The work function and density of states near the Fermi level of 10 films with (010) faces are given below. Each value is a calculated result. The calculations used vdW-DF-cx in SIESTA 5.4.2. The structures used here come from a relaxation with PBEsol.

```
crystal	crystal structure	film	work function (eV)	DOS within 0.2 eV of the Fermi level (states/eV per atom)
Zr2NiPt(010)	Amm2	5.1 Å	3.43	0.8
Al4RuMo(010)	Cmmm	8.5 Å	3.67	0.3
HfTiSi2(010)	Pmc2_1	5.1 Å	3.94	1.1
AuPdSn8(010)	C222	11.5 Å	3.97	0.4
Nb5Mn3Fe2(010)	–	11 Å, Fe at the surface	4.03	1.0
TaV2MoC4(010)	C2/m	6.0 Å	4.23	0.7
Nb5Mn3Cr2(010)	–	11 Å, Cr at the surface	4.33	1.1
Si3Sn2C(010)	Imm2	17.7 Å	4.38	0.2
TiPdSi2(010)	P2_1/m	7.0 Å	4.39	0.6
CoNiRu(010)	Pmm2	12.5 Å	4.64	1.4
```

The density of states near the Fermi level ranges from 0.2 states/eV per atom to 1.4 states/eV per atom. The low end is Si3Sn2C(010). The high end is CoNiRu(010). Knowing the work function does not help to predict the density of states near the Fermi level for these crystals. HfTiSi2(010) has a work function of 3.94 eV, and AuPdSn8(010) one of 3.97 eV. These are nearly equal. The density of states near the Fermi level is 1.1 states/eV per atom for HfTiSi2(010) but 0.4 states/eV per atom for AuPdSn8(010).